For this part of the work we calculated the mean nearest-neighbour distance and elastic constant C33 of 6 crystals of space group R3m that contain selenium, using r2SCAN as implemented in VASP 6.6.1, and the results are collected in the table below.

```
crystal,mean nearest-neighbour distance (Å),C33 (GPa)
GaCdAsSe,2.50,125
GaHgSbSe,2.56,104
AlHgSbSe,2.55,101
MgCd3Se2S2,2.56,91
Mg2TeSe,2.63,74
Hg2TeSe,2.72,72
```

Of all the entries, GaCdAsSe shows the highest elastic constant C33, namely 125 GPa, and Hg2TeSe the lowest, namely 72 GPa. On the whole, crystals with a larger mean nearest-neighbour distance tend to have a lower elastic constant C33, although the trend is not without exceptions. Against this trend, GaHgSbSe combines a larger mean nearest-neighbour distance than AlHgSbSe (2.56 Å versus 2.55 Å) with an elastic constant C33 that is higher (104 GPa versus 101 GPa).